In the table that follows, 16 crystals that contain selenium are listed together with their density and volume per atom. These values were not measured but calculated, with MACE-MPA-0+D3(BJ) in MACE.

| crystal | structure | density (g/cm³) | volume per atom (Å³) |
|---|---|---|---|
| Gd2SeO2 | I4/mmm | 7.94 | 17.802 |
| Cs2CdSeSO6 | R3m | 4.76 | 18.548 |
| Mg3Zn3Se5O | R32 | 4.46 | 21.101 |
| B2Se3 | P3_121 | 4.03 | 21.327 |
| Al2GaInSe6 | R3 | 5.48 | 21.600 |
| ZrHf2Se2S4 | C2/m | 6.02 | 22.514 |
| SnSeS | P2_1/m | 5.34 | 23.826 |
| Zn2CdSe3 | Cmc2_1 | 5.38 | 24.702 |
| NaYSe2 | R-3m | 4.50 | 24.870 |
| Sn6Se11S | Cm | 5.83 | 25.543 |
| ZnHgSe2 | P6_3mc | 6.78 | 25.968 |
| ZnHgSe2 | P3m1 | 6.77 | 26.008 |
| MgIn2Se4 | R-3m | 4.96 | 27.264 |
| AlIn3Se4 | P3m1 | 4.95 | 28.818 |
| GaInTeSe | P3m1 | 5.45 | 29.788 |
| Hg6Te3SeS2 | Cm | 7.69 | 31.119 |

In this table, knowing the density of a crystal said little about its volume per atom. The densities reported here were calculated by dividing the mean atomic mass, in u, by the volume per atom, in Å³, and multiplying by 1.6605 to arrive at g/cm³. The density ranged from 4.03 g/cm³ for B2Se3 to 7.94 g/cm³ for Gd2SeO2.